### Computed band gap, formation energy and mean nearest-neighbour distance for crystals of space group P2_1/c

This table brings together 8 crystals of space group P2_1/c and reports their band gap, formation energy and mean nearest-neighbour distance, which we compute with PBE in VASP.

```
crystal	band gap (eV)	formation energy (eV/atom)	mean nearest-neighbour distance (Å)
LaNbO4	2.16	-3.072	2.041
Ba2As2O5	3.08	-2.076	1.997
Ba2Sb2O5	1.83	-2.071	2.147
Ba2Bi2O5	2.13	-1.943	2.234
Pb2Bi2O5	2.24	-1.094	2.198
RhSi	0.00	-0.803	2.421
Al9Ru2	0.00	-0.373	2.522
PdBi	0.00	-0.294	2.894
```

As a rule, the crystals with the larger mean nearest-neighbour distance show the smaller band gap. One exception involves Ba2Bi2O5 and Ba2Sb2O5. Although Ba2Bi2O5 has the larger mean nearest-neighbour distance, with 2.234 Å against 2.147 Å, its band gap of 2.13 eV is larger than that of Ba2Sb2O5, 1.83 eV. Of the crystals in the table, 5 contain oxygen. Their mean band gap is 2.29 eV, against 0.00 eV for the remainder.